For 12 crystals of three elements, mean nearest-neighbour distance and density were computed with PET-OMat-S, using UPET, and are collected below. The column for mean atomic mass is fixed by each formula and was not calculated.

| crystal | mean nearest-neighbour distance (Å) | density (g/cm³) | mean atomic mass (u) |
|---|---|---|---|
| MgGeN2 (Ima2) | 1.8939 | 3.8 | 31 |
| AlBiO3 (R3m) | 1.9575 | 8.2 | 57 |
| TiGaO3 (R-3) | 1.9623 | 5.2 | 33 |
| TiSnO4 (Cmmm) | 2.0025 | 5.5 | 38 |
| AlIn3N4 (Cm) | 2.0397 | 6.1 | 53 |
| AlB5As6 (Pm) | 2.1119 | 4.7 | 44 |
| Hf5MoC4 (P-3m1) | 2.2245 | 11.6 | 104 |
| Cu2SiSe3 (Cc) | 2.3459 | 5.1 | 65 |
| CoNiW2 (Pmmm) | 2.6451 | 15.2 | 121 |
| HgAsSe2 (R-3m) | 2.8258 | 7.5 | 108 |
| In2Ag3Au (Pm) | 2.9608 | 10.6 | 125 |
| Pb3Te2S (Cmcm) | 3.0650 | 7.7 | 151 |

Of all entries, CoNiW2 comes out with the highest density (15.2 g/cm³) and MgGeN2 with the lowest density (3.8 g/cm³). As a rule, though with exceptions, the mean atomic mass is higher in crystals whose density is higher. Not every pair follows the tendency. The density of Hf5MoC4 is higher than that of Pb3Te2S (11.6 g/cm³ versus 7.7 g/cm³), while its mean atomic mass of 104 u is lower than the 151 u of Pb3Te2S. For Pb3Te2S the atoms weigh more on average, yet the density is lower than for Hf5MoC4. They take up more room: 32.780 Å³ per atom against 14.783 Å³.